**Computed maximum atomic spin moment, mean nearest-neighbour distance and work function across films that contain tellurium**

For this screening we calculated the maximum atomic spin moment, mean nearest-neighbour distance and work function of 7 films that contain tellurium using PBE as implemented in VASP, and the results are collected in the table.

```
crystal,crystal structure,film,max. spin moment of an atom (μB),mean nearest-neighbour distance (Å),work function (eV)
Co3Te4Se2(010),–,"9 Å, Se at the surface",0.583,2.4738,4.998
MnTe2(001),Pa-3,12.8 Å,3.605,2.7130,4.656
Cr3Ge3Te4S2(10-10),–,"11 Å, S at the surface",3.689,2.6094,4.585
CrTe(10-10),NiAs type,14.3 Å,3.714,2.8369,4.496
MnTe(11-20),NiAs type,6.3 Å,3.967,2.7114,4.498
MnFeTe2(11-20),P-3m1,4.1 Å,4.076,2.6722,4.949
Mn2TeS(11-20),R3m,6.3 Å,4.312,2.4414,4.947
```

The largest mean nearest-neighbour distance belongs to CrTe(10-10) and the smallest mean nearest-neighbour distance to Mn2TeS(11-20), with 2.8369 Å and 2.4414 Å respectively. Sorting the table by mean nearest-neighbour distance shows that the work function mostly goes the other way, so a larger mean nearest-neighbour distance tends to go with a smaller work function. Not every crystal fits, though. Co3Te4Se2(010) has a mean nearest-neighbour distance of 2.4738 Å against 2.4414 Å for Mn2TeS(11-20), but its work function, at 4.998 eV, is larger than the 4.947 eV of Mn2TeS(11-20).